The table below gives the maximum zone-centre phonon frequency without LO shift, Young's modulus and bulk modulus of 11 crystals that contain gallium, calculated with MACE-MPA-0 in MACE. The mean atomic mass in the table is not a calculated result. It follows directly from the chemical formula.

| crystal | mean atomic mass (u) | max. phonon at Γ, no LO shift (cm⁻¹) | Young's modulus (GPa) | bulk modulus (GPa) |
|---|---|---|---|---|
| AlGaO3 (R32) | 28.94 | 685.0 | 298.4 | 223.4 |
| VGaO4 (Cmmm) | 30.78 | 735.9 | 212.8 | 173.7 |
| ScGa5N6 (Cm) | 39.80 | 668.8 | 211.5 | 150.7 |
| YGaO3 (C2/m) | 41.33 | 672.6 | 138.6 | 125.9 |
| Y4GaN5 (R-3m) | 49.54 | 555.3 | 173.1 | 154.8 |
| Al2GaInSbAs3 (Amm2) | 73.13 | 333.8 | 71.1 | 59.7 |
| Ga6Sb5As (P3m1) | 91.84 | 226.7 | 65.3 | 49.5 |
| GaRu3 (P6_3/mmc) | 93.23 | 207.9 | 194.9 | 247.8 |
| Al3GaIn3Sb7 (R3m) | 96.25 | 282.8 | 54.4 | 45.2 |
| GaNi2Bi (Pmn2_1) | 99.02 | 216.5 | 73.2 | 86.9 |
| GaNi3Hg2 (P4/mmm) | 107.83 | 184.5 | 99.6 | 118.1 |

If we sort the table by maximum zone-centre phonon frequency without LO shift, VGaO4 comes out on top with 735.9 cm⁻¹ and GaNi3Hg2 at the bottom with 184.5 cm⁻¹. A higher maximum zone-centre phonon frequency without LO shift usually goes with a lower mean atomic mass in this table. This is a tendency, and it has exceptions. The tendency does not hold everywhere. Take VGaO4 and AlGaO3: VGaO4 has the higher maximum zone-centre phonon frequency without LO shift, 735.9 cm⁻¹ against 685.0 cm⁻¹, but its mean atomic mass of 30.78 u is higher than the 28.94 u of AlGaO3. Among the crystals that contain oxygen, of which there are 3, the maximum zone-centre phonon frequency without LO shift averages 697.8 cm⁻¹. The rest of the table averages 334.5 cm⁻¹.